**Computed values of effective electron mass and minimum direct gap for crystals that contain lithium**

The table below lists the effective electron mass and minimum direct gap of 6 crystals that contain lithium, as calculated with WC in SIESTA 5.4.2. Before the values were computed, the structures were relaxed with PBE. No calculation is needed for the mean atomic mass, which is determined by the formula of each crystal.

| crystal | structure | mean atomic mass (u) | electron mass (mₑ) | minimum direct gap (eV) |
|---|---|---|---|---|
| NaLiAl2O4 | Pc | 18.5 | 0.437 | 4.3 |
| Li2TaNbO6 | R-3 | 38.4 | 0.601 | 2.9 |
| Li2Nb2PbO7 | I4/mmm | 43.2 | 0.425 | 2.1 |
| Li2Nb2CdO7 | I4/mmm | 35.3 | 0.424 | 2.1 |
| Li2MgNb2O7 | I4/mmm | 28.0 | 0.419 | 2.0 |
| SrLi2Nb2O7 | I4/mmm | 33.3 | 0.400 | 1.9 |

The largest minimum direct gap in the table is found for NaLiAl2O4, at 4.3 eV, and the smallest minimum direct gap for SrLi2Nb2O7, at 1.9 eV. Crystals with a larger minimum direct gap are generally found to have a larger effective electron mass as well, although the trend is not followed in every case. An exception to this is found in NaLiAl2O4 and Li2TaNbO6. The minimum direct gap of NaLiAl2O4 is larger (4.3 eV against 2.9 eV), yet its effective electron mass is smaller, at 0.437 mₑ compared with 0.601 mₑ.